Below are calculated values of the shear modulus, transverse speed of sound and density for 8 crystals that contain silicon, obtained with r2SCAN in the unnamed code.

```
crystal                    shear modulus (GPa)  transverse speed of sound (km/s)  density (g/cm³)
Si4GeC5 (P3m1)                           192.7                              7.10              3.8
Si4SnC5 (P3m1)                           163.2                              6.21              4.2
BaSiO3 (cubic perovskite)                137.7                              4.60              6.5
TiTaSi4 (P2/c)                           131.5                              4.45              6.7
TaSi2 (Fddd)                             130.1                              3.80              9.0
TiSi2 (Fddd)                             122.6                              5.45              4.1
CoSi2 (fluorite)                          78.2                              3.92              5.1
GdSiO (R-3m)                              67.2                              3.28              6.3
```

The density tends to run against the transverse speed of sound, being lower for most crystals whose transverse speed of sound is higher. A counterexample is BaSiO3, whose transverse speed of sound (4.60 km/s) is higher than that of CoSi2 (3.92 km/s) but whose density (6.5 g/cm³) is higher than the value for CoSi2 (5.1 g/cm³). Of all the crystals listed, TaSi2 has the highest density (9.0 g/cm³) and Si4GeC5 the lowest (3.8 g/cm³).